### Formation energy, mean nearest-neighbour distance and density for crystals that contain oxygen, as calculated

The following table holds 13 crystals that contain oxygen. For each of them the formation energy, mean nearest-neighbour distance and density were calculated with SevenNet-l3i5, and the program used was SevenNet.

| crystal | structure | formation energy (eV/atom) | mean nearest-neighbour distance (Å) | density (g/cm³) |
|---|---|---|---|---|
| Si2GeSnO8 | P-4m2 | −2.05 | 1.6510 | 2.5 |
| SnSiO4 | P6_3mc | −1.98 | 1.6699 | 2.6 |
| Sr4MgCdSi4O14 | P-4 | −2.84 | 1.8197 | 3.8 |
| Al2SiO5 | C2/c | −2.85 | 1.7964 | 3.9 |
| CaZrCuO4 | I4mm | −2.37 | 2.0577 | 5.1 |
| HfTi3O8 | Imm2 | −3.13 | 1.9748 | 5.6 |
| BaZr2SnO6 | P4/mmm | −2.74 | 2.2815 | 5.9 |
| Sr2TiPbO6 | Amm2 | −2.37 | 2.0770 | 6.1 |
| Mg2PbO4 | spinel | −1.89 | 2.1067 | 6.1 |
| ZrTiO2 | P-6 | −2.49 | 2.1149 | 6.2 |
| HfAl2Cu2SnO8 | Imm2 | −1.99 | 1.9815 | 6.3 |
| LuAl4In3O12 | R3 | −2.50 | 1.9496 | 6.5 |
| BaCa2Ta3O9 | P-3m1 | −2.80 | 2.1598 | 7.4 |

The density is highest for BaCa2Ta3O9, at 7.4 g/cm³, and lowest for Si2GeSnO8, at 2.5 g/cm³. On the whole, the density is higher where the mean nearest-neighbour distance is larger, although this is a tendency and not a strict rule. One exception: BaZr2SnO6 has a larger mean nearest-neighbour distance than LuAl4In3O12 (2.2815 Å against 1.9496 Å), while its density is lower (5.9 g/cm³ against 6.5 g/cm³). If we take the 4 crystals that contain silicon, their density averages 3.2 g/cm³. For the rest of the table the average is 6.1 g/cm³.